Calculated values of defect formation energy and maximum gap near the Fermi level for zinc interstitials

For 14 zinc interstitials, the table gives the defect formation energy and maximum gap near the Fermi level. The values come from calculations with PBEsol, carried out in VASP 6.6.1.

| crystal | crystal structure | defect | defect formation energy (eV) | max. gap near the Fermi level (eV) |
|---|---|---|---|---|
| ZnO | wurtzite | Zn interstitial, cell of 37 atoms | 3.43 | 0.34 |
| Mg2Zn2CdO5 | R3m | Zn interstitial, cell of 31 atoms | 1.59 | 0.42 |
| Mg2ZnCdO4 | P3m1 | Zn interstitial, cell of 33 atoms | 1.99 | 0.47 |
| Zn5Be2Se3S4 | R3m | Zn interstitial, cell of 57 atoms | 3.56 | 0.57 |
| MgZnCdO3 | Cm | Zn interstitial, cell of 37 atoms | 2.50 | 0.62 |
| ZnCd3Se4 | P-43m | Zn interstitial, cell of 33 atoms | 1.77 | 0.65 |
| MgZn2CdO4 | Cm | Zn interstitial, cell of 33 atoms | 2.53 | 0.69 |
| CdZnS2 | P3m1 | Zn interstitial, cell of 37 atoms | 2.19 | 0.81 |
| Zn2SeS | P3m1 | Zn interstitial, cell of 37 atoms | 2.65 | 0.85 |
| ZnS | P6_3mc | Zn interstitial, cell of 33 atoms | 3.12 | 0.87 |
| MgZn2O3 | P3m1 | Zn interstitial, cell of 37 atoms | 3.36 | 0.89 |
| Zn3SeS2 | P3m1 | Zn interstitial, cell of 37 atoms | 2.95 | 0.90 |
| MgZnSe2 | R3m | Zn interstitial, cell of 29 atoms | 2.39 | 0.95 |
| CaZnO2 | P3m1 | Zn interstitial, cell of 37 atoms | 0.48 | 1.17 |

Among these crystals, the Zn interstitial in CaZnO2 reaches the largest maximum gap near the Fermi level. The crystal with the smallest maximum gap near the Fermi level is the Zn interstitial in ZnO. No clear trend links the defect formation energy to the maximum gap near the Fermi level here. Of the crystals in the table, 6 contain cadmium. Their maximum gap near the Fermi level averages 0.61 eV, against 0.82 eV for the others.